This table gives calculated minimum direct gaps for 11 crystals with the rock-salt structure. The method is PW91, and the program is GPAW. The mean atomic mass is not a calculated result. It follows directly from the formula.

```
crystal	mean atomic mass (u)	minimum direct gap (eV)
AlN	20	5.39
NaI	75	3.60
CaS	36	3.20
SrSe	83	2.84
SrTe	108	2.52
MgSe	52	2.44
BaS	85	2.30
BaSe	108	2.19
BaTe	132	1.98
PbTe	167	0.77
PbSe	143	0.37
```

In general, the minimum direct gap is smaller where the mean atomic mass is higher, though not in every case. Compare SrSe with MgSe: a higher mean atomic mass for SrSe (83 u against 52 u) comes with a larger minimum direct gap (2.84 eV against 2.44 eV).

The minimum direct gap ranges from 0.37 eV for PbSe to 5.39 eV for AlN. The series BaS 2.30 eV, BaSe 2.19 eV, BaTe 1.98 eV replaces one element by the next one down its group. The minimum direct gap decreases at every step.